Calculated elastic constant C33, maximum zone-centre phonon frequency without LO shift and formation energy for crystals that contain yttrium

The table lists the elastic constant C33, maximum zone-centre phonon frequency without LO shift and formation energy of 8 crystals that contain yttrium, calculated with PET-MAD-S 1.6+D3(BJ) in UPET 0.3.1.

```json
[
  {"crystal": "YSc2Al2N5", "structure": "R3m", "C33 (GPa)": 485.6, "max. phonon at Γ, no LO shift (cm⁻¹)": 735.1, "formation energy (eV/atom)": -1.81},
  {"crystal": "YScAlN3", "structure": "P3m1", "C33 (GPa)": 428.7, "max. phonon at Γ, no LO shift (cm⁻¹)": 714.4, "formation energy (eV/atom)": -1.82},
  {"crystal": "YAlInN3", "structure": "P3m1", "C33 (GPa)": 408.6, "max. phonon at Γ, no LO shift (cm⁻¹)": 673.4, "formation energy (eV/atom)": -1.05},
  {"crystal": "YSc4N5", "structure": "I4/m", "C33 (GPa)": 396.2, "max. phonon at Γ, no LO shift (cm⁻¹)": 574.9, "formation energy (eV/atom)": -2.22},
  {"crystal": "YScInN3", "structure": "I4mm", "C33 (GPa)": 290.4, "max. phonon at Γ, no LO shift (cm⁻¹)": 594.1, "formation energy (eV/atom)": -1.43},
  {"crystal": "YInN2", "structure": "R3m", "C33 (GPa)": 203.8, "max. phonon at Γ, no LO shift (cm⁻¹)": 571.5, "formation energy (eV/atom)": -0.92},
  {"crystal": "YGaP2", "structure": "P3m1", "C33 (GPa)": 124.7, "max. phonon at Γ, no LO shift (cm⁻¹)": 356.6, "formation energy (eV/atom)": -0.73},
  {"crystal": "Y2TeSe2", "structure": "I-4m2", "C33 (GPa)": 105.8, "max. phonon at Γ, no LO shift (cm⁻¹)": 225.4, "formation energy (eV/atom)": -1.79}
]
```

The elastic constant C33 is highest for YSc2Al2N5 (485.6 GPa) and lowest for Y2TeSe2 (105.8 GPa). Crystals with a higher elastic constant C33 mostly have a higher maximum zone-centre phonon frequency without LO shift. YSc4N5 runs against this: its elastic constant C33 is higher than that of YScInN3 (396.2 GPa against 290.4 GPa), but its maximum zone-centre phonon frequency without LO shift is lower (574.9 cm⁻¹ against 594.1 cm⁻¹). Averaged over the 3 crystals that contain aluminium, the elastic constant C33 is 441.0 GPa. The remaining crystals average 224.2 GPa. Whether every crystal listed can be made is not settled by these calculations. Some are known only on paper.